For this table we took 9 crystals of three elements and ran PBE calculations in Elk 10.4.9 to get their maximum atomic spin moments. The structures we used had already been relaxed with PBEsol, a different method from the one used here. Mean atomic mass was taken straight from the formula rather than from the calculations.

| crystal | structure | max. spin moment of an atom (μB) | mean atomic mass (u) |
|---|---|---|---|
| MnCdTe2 | P3m1 | 4.27 | 106 |
| TiTaFe2 | Heusler | 0.65 | 85 |
| CeAuSb2 | P4/nmm | 0.50 | 145 |
| MnCdSe2 | P3m1 | 4.31 | 81 |
| MnGeO3 | R-3 | 4.33 | 35 |
| InFeCo2 | Heusler | 2.82 | 72 |
| EuIn2Ge2 | P4mm | 6.73 | 105 |
| FeRu2Sn | Heusler | 3.12 | 94 |
| ZnCuO2 | R-3m | 0.59 | 40 |

Here mean atomic mass did not follow maximum atomic spin moment in either direction in any clear way.